## Table of defect formation energy, maximum gap near the Fermi level and maximum shift of a host atom for hydrogen interstitials

Listed below are 9 hydrogen interstitials with their defect formation energy, maximum gap near the Fermi level and maximum shift of a host atom, as calculated with PBEsol in the unnamed plane-wave code.

```
crystal	crystal structure	defect	defect formation energy (eV)	max. gap near the Fermi level (eV)	max. shift of a host atom (Å)
C	diamond	H interstitial, cell of 55 atoms	5.2	1.1	0.36
AlGaO3	R32	H interstitial, cell of 41 atoms	3.2	3.9	0.23
ZrHfGeSnO8	I-4	H interstitial, cell of 25 atoms	2.7	1.2	0.18
ThCl4	I4_1/amd	H interstitial, cell of 31 atoms	2.4	3.7	0.17
YNbO4	P2/c	H interstitial, cell of 25 atoms	1.6	3.3	0.22
Sr4SnO6	R-3c	H interstitial, cell of 45 atoms	1.5	3.0	0.26
SiGe	Cm	H interstitial, cell of 33 atoms	1.4	0.2	0.49
AlGa3P2N2	Cm	H interstitial, cell of 33 atoms	0.7	0.4	0.85
Cu3AgO2	R-3m	H interstitial, cell of 25 atoms	0.6	0.6	0.40
```

- No crystal in the table exceeded the H interstitial in AlGa3P2N2 in maximum shift of a host atom, which came to 0.85 Å, and none fell below the H interstitial in ThCl4, at 0.17 Å.
- The table showed a tendency for crystals of larger maximum gap near the Fermi level to have a smaller maximum shift of a host atom.
- An exception was the H interstitial in AlGaO3: its maximum gap near the Fermi level of 3.9 eV was larger than the 1.2 eV of the H interstitial in ZrHfGeSnO8, yet its maximum shift of a host atom, 0.23 Å, was larger than that of the H interstitial in ZrHfGeSnO8, 0.18 Å.
- For the 5 crystals that contain oxygen, the mean maximum shift of a host atom came to 0.26 Å. The remaining crystals averaged 0.47 Å.

Each defect was neutral, and its energy was referred to atoms exchanged with the pure elements.